## Crystals of space group Cc that contain oxygen: formation energy, volume per atom, maximum atomic spin moment and band gap on the k-point mesh

The table lists the formation energy, volume per atom, maximum atomic spin moment and band gap on the k-point mesh of 15 crystals of space group Cc that contain oxygen, calculated with PBE+U in VASP. Zero stands for any gap under 0.1 eV.

| crystal | formation energy (eV/atom) | volume per atom (Å³) | max. spin moment of an atom (μB) | gap on the k-point mesh (eV) |
|---|---|---|---|---|
| Sr2VAs2O9 | -2.51 | 13.61 | 1.1 | 1.84 |
| Li2V3SnO8 | -2.44 | 10.88 | 1.9 | 1.34 |
| VAs3O9 | -1.78 | 16.55 | 1.9 | 1.87 |
| Ca2CrCdO5 | -2.36 | 14.76 | 2.1 | 0.00 |
| CrCd2P2O9 | -2.19 | 15.02 | 2.2 | 1.07 |
| La2Cr2O7 | -2.88 | 12.77 | 2.2 | 0.74 |
| Ba3SrCo2O6 | -2.43 | 17.19 | 2.6 | 2.29 |
| Ba2VCrO5 | -2.65 | 15.42 | 2.8 | 1.25 |
| LiCo2C2O7 | -1.72 | 12.94 | 2.9 | 1.45 |
| Cr3Sn2O9 | -1.79 | 14.62 | 2.9 | 1.04 |
| Na5TlFeO4 | -1.32 | 15.38 | 3.6 | 1.39 |
| Cs2FeP2O7 | -2.56 | 20.17 | 3.7 | 3.77 |
| Ba4MnFeO6 | -2.54 | 18.22 | 4.4 | 2.12 |
| Na3LiMnO3 | -1.65 | 15.20 | 4.5 | 0.72 |
| MnAl2Fe2O7 | -2.44 | 13.18 | 4.6 | 2.44 |

Among the listed crystals, the formation energy is highest for Na5TlFeO4 (-1.32 eV/atom) and lowest for La2Cr2O7 (-2.88 eV/atom). Within this table, the band gap on the k-point mesh cannot be inferred from the formation energy. The two show no clear trend.

The mean formation energy is -2.54 eV/atom over the 3 entries that contain barium and -2.14 eV/atom over all other entries. A similar formation energy does not imply a similar band gap on the k-point mesh, as seen for Cs2FeP2O7 (-2.56 eV/atom, 3.77 eV) and Ba4MnFeO6 (-2.54 eV/atom, 2.12 eV).